### Films that contain oxygen: mean nearest-neighbour distance and surface energy

Here we collect 12 films that contain oxygen. For each, the mean nearest-neighbour distance and surface energy were calculated with PET-OMAD-S, using UPET.

```
crystal        crystal structure    film  mean nearest-neighbour distance (Å)  surface energy (J/m²)
HfSiO4(010)                 Cmmm   9.8 Å                               1.8513                  1.554
MgTiO3(11-20)                R-3  10.2 Å                               1.8822                  1.414
TaAlO4(110)               I4_1md   9.2 Å                               1.8693                  1.268
TiO2(001)               I4_1/amd  12.0 Å                               1.9269                  1.177
GaCuO2(11-20)           P6_3/mmc   7.6 Å                               1.8543                  1.074
GeO2(110)                 rutile  12.5 Å                               1.8484                  1.016
SiGeO4(010)                 Cmmm   6.2 Å                               1.7768                  0.887
Ta2O5(010)                  Cmmm   6.5 Å                               1.9252                  0.780
ZnMoO4(110)                 P2/c   7.2 Å                               1.8083                  0.631
LaCO(010)                   C2/m   4.0 Å                               1.9207                  0.578
LaZnPO(101)               P4/nmm   3.6 Å                               2.3103                  0.561
Li2CO3(001)                 C2/c   5.8 Å                               1.4787                  0.202
```

We find no clear connection between the mean nearest-neighbour distance and the surface energy in these crystals. The surface energy ranges from 0.202 J/m² for Li2CO3(001) up to 1.554 J/m² for HfSiO4(010). TiO2(001) and LaCO(010) have nearly the same mean nearest-neighbour distance (1.9269 Å and 1.9207 Å), yet their values of surface energy differ clearly: 1.177 J/m² against 0.578 J/m².